Longitudinal speed of sound, elastic constant C12, minimum optical phonon frequency and Debye temperature of crystals of space group I-4m2 that contain nitrogen

For each of 9 crystals of space group I-4m2 that contain nitrogen, the longitudinal speed of sound, elastic constant C12, minimum optical phonon frequency and Debye temperature were calculated with PET-OMAD-S in UPET and entered in the table below.

```
crystal,longitudinal speed of sound (km/s),C12 (GPa),min. optical phonon at Γ (cm⁻¹),elastic Debye temperature (K)
TiMoN,6.9,129,184,547
Al3PN2,8.9,83,179,678
Al2InSbN2,5.3,81,90,317
Al2GaN3,8.9,57,204,759
YGa2N3,5.8,66,120,340
AlIn2Sb2N,4.1,46,44,232
AlIn2As2N,4.8,36,63,310
TiAlN,7.8,128,221,571
Al2GaIn2N5,6.9,66,84,528
```

Sorting the table by Debye temperature shows the minimum optical phonon frequency increasing for the most part. An exception is Al3PN2: its Debye temperature is higher than that of TiMoN (678 K against 547 K), yet its minimum optical phonon frequency is lower (179 cm⁻¹ against 184 cm⁻¹). A mean minimum optical phonon frequency of 70 cm⁻¹ is found for the 4 crystals that contain indium, and of 182 cm⁻¹ for the rest.

These results do not indicate which of the crystals can be prepared. Some of them have so far existed only on paper.